For 8 crystals of space group Cmmm that contain oxygen, the effective electron mass and minimum direct gap were calculated with PBEsol in FLEUR. The results are given below. The mean atomic mass is computed from the formula and is not an output of the calculations.

```
crystal,mean atomic mass (u),electron mass (mₑ),minimum direct gap (eV)
SiGeO4,27.45,0.3,3.041
ScNbO4,33.64,0.8,2.244
SnSiO4,35.13,0.3,2.076
ZrGe2SnO8,40.27,0.3,1.789
HfGe2SnO8,47.54,0.3,1.783
HfGeO4,52.52,0.3,1.610
NbGaO4,37.77,0.6,1.584
GeSnO4,42.56,0.2,0.949
```

Of the crystals in the table, SiGeO4 has the largest minimum direct gap, at 3.041 eV, and GeSnO4 has the smallest minimum direct gap, at 0.949 eV. In general, a higher mean atomic mass goes with a smaller minimum direct gap in this table. HfGe2SnO8 is an exception to this: its mean atomic mass is higher than that of NbGaO4 (47.54 u against 37.77 u), yet its minimum direct gap is larger (1.783 eV against 1.584 eV).